## Table of formation energy, density and mean nearest-neighbour distance for crystals of space group Pn-3m

The 9 crystals of space group Pn-3m below are listed with their formation energy, density and mean nearest-neighbour distance, computed by SevenNet-0 in SevenNet. The mean atomic mass is not a calculated result. It follows from the chemical formula.

| crystal | formation energy (eV/atom) | mean atomic mass (u) | density (g/cm³) | mean nearest-neighbour distance (Å) |
|---|---|---|---|---|
| V2MnGa2Ni3 | -0.2905 | 59.04 | 8.1 | 2.5026 |
| Cd3Bi2 | 0.1118 | 151.04 | 7.2 | 3.0400 |
| Sn3Bi2 | 0.1259 | 154.82 | 6.5 | 3.1819 |
| Cu2O | -0.4261 | 47.70 | 6.1 | 1.8540 |
| Mg3Bi2 | -0.1074 | 98.17 | 5.0 | 2.9721 |
| Zn3P2 | -0.0492 | 51.62 | 4.6 | 2.4743 |
| Mg3Sb2 | -0.2809 | 63.29 | 3.6 | 2.8730 |
| Mg3As2 | -0.5035 | 44.55 | 3.1 | 2.6940 |
| Mg3P2 | -0.5213 | 26.97 | 2.0 | 2.6195 |

No crystal in the table exceeds Sn3Bi2 in formation energy (0.1259 eV/atom), and none falls below Mg3P2 (-0.5213 eV/atom). Crystals with a higher mean atomic mass tend to have a higher formation energy.

A deviation: Mg3Sb2 has mean atomic mass 63.29 u and formation energy -0.2809 eV/atom, while Zn3P2 has mean atomic mass 51.62 u and formation energy -0.0492 eV/atom. Although the mean atomic mass of Mg3Sb2 is higher, its formation energy is lower. Averaged over the 3 crystals that contain bismuth, the formation energy is 0.0434 eV/atom. The average over the others is -0.3453 eV/atom.